## Band gaps for a set of crystals that contain nitrogen

For 10 crystals that contain nitrogen I calculated the band gaps with WC, running the calculations in FLEUR. The table lists the results. The geometries were relaxed with r2SCAN in a separate step before I ran these calculations. Unlike the other columns, the mean atomic mass needs no calculation beyond the formula.

| crystal | band gap (eV) | mean atomic mass (u) |
|---|---|---|
| ScAl3N4 (P3m1) | 2.920 | 22.74 |
| Sc2Al2InN5 (C2/m) | 1.721 | 32.87 |
| YAlGa2N4 (I-4) | 1.948 | 38.92 |
| Sc3AlIn2N6 (C2/m) | 1.277 | 39.63 |
| Sc2Ga2InN5 (C2/m) | 1.868 | 41.42 |
| Zr4N3 (R3m) | 0.000 | 58.13 |
| Y2In3N5 (Immm) | 0.216 | 59.23 |
| Zr2HfTiN2 (Pm) | 0.000 | 72.80 |
| ZrHf2C2N (C2/m) | 0.000 | 81.04 |
| HfW3N4 (C2/m) | 0.000 | 98.25 |

I see a tendency for crystals with a larger band gap to have a lower mean atomic mass, with some exceptions. Compare YAlGa2N4 with Sc2Al2InN5. With 1.948 eV against 1.721 eV, YAlGa2N4 has a larger band gap, yet its mean atomic mass of 38.92 u is higher than the 32.87 u of Sc2Al2InN5. The mean band gap comes to 1.966 eV over the 4 crystals that contain aluminium, and to 0.347 eV over all others.